Here we collect calculated electron affinity and ionisation energy for 6 single layers that contain sulfur. The calculations used HSE06@PBE and were run in GPAW. Structural relaxation was done beforehand with PBE+D3(BJ).

```
crystal   electron affinity (eV)  ionisation energy (eV)
In2S3                       5.63                    7.46
GeS2                        3.77                    6.31
SnS2                        4.94                    7.32
GaInSeS                     4.21                    6.33
Hf3Se2S4                    4.69                    6.36
SiS2                        2.81                    7.20
```

The ionisation energy is highest for In2S3 (7.46 eV) and lowest for GeS2 (6.31 eV). Crystals with a larger electron affinity mostly have a higher ionisation energy as well, though this is a tendency and not a strict rule. The trend does not hold for GaInSeS and SiS2. The electron affinity is 4.21 eV for GaInSeS and 2.81 eV for SiS2, while the ionisation energy is 6.33 eV and 7.20 eV respectively, so the ionisation energy of GaInSeS is lower.